# Computed shear modulus and minimum optical phonon frequency of crystals that contain iridium

Calculated with PBE in CP2K, the shear modulus and minimum optical phonon frequency of 10 crystals that contain iridium are collected in the table below.

| crystal | shear modulus (GPa) | min. optical phonon at Γ (cm⁻¹) |
|---|---|---|
| Co3IrSi4 (R3) | 96.98 | 147.04 |
| TaIr3 (Cu3Au type) | 215.60 | 120.55 |
| IrTe2 (Pnnm) | 36.96 | 74.11 |
| CoIrSi2 (P4/mmm) | 48.49 | 85.85 |
| IrSi (P2_13) | 84.15 | 114.88 |
| TaCo2Ir (P4/mmm) | 153.94 | 122.79 |
| PtIrWMo (Pmm2) | 178.84 | 104.78 |
| ScIrSi3 (I4mm) | 39.26 | 87.55 |
| NbIr3 (Cu3Au type) | 206.90 | 130.06 |
| Al2CuIr (P4/mmm) | 72.43 | 98.58 |

The highest shear modulus in the table belongs to TaIr3 (215.60 GPa), the lowest to IrTe2 (36.96 GPa). Crystals with a higher shear modulus mostly have a higher minimum optical phonon frequency as well.

TaIr3 and Co3IrSi4 go against this tendency. The shear modulus of TaIr3 is higher (215.60 GPa against 96.98 GPa), but its minimum optical phonon frequency is lower (120.55 cm⁻¹ against 147.04 cm⁻¹). A mean shear modulus of 67.22 GPa is found for the 4 crystals that contain silicon, against 144.11 GPa for the others.